This section collects Debye temperature and elastic constant C33 for 9 crystals of three elements. All values are my own PET-OMat-S results from UPET 0.3.1.

```
crystal          elastic Debye temperature (K)  C33 (GPa)
ThCoSn (P-62m)                           255.7     171.83
InBN2 (P-4m2)                            626.7     387.63
AlCoAg (P3m1)                            319.9     197.99
Zn2NiO3 (P-3m1)                          492.0     278.20
Ca4P2O (I4/mmm)                          487.6     120.25
HfNbN2 (P-3m1)                           549.6     525.03
Ga3InSb4 (P3m1)                          217.3      86.42
LiInTe2 (R3m)                             89.4      24.66
ZrSi5N8 (I-4)                            688.5     270.50
```

I see a general tendency for elastic constant C33 and Debye temperature to increase together. HfNbN2 goes against this. Its elastic constant C33 is higher than that of ZrSi5N8 (525.03 GPa against 270.50 GPa), yet its Debye temperature is lower (549.6 K against 688.5 K).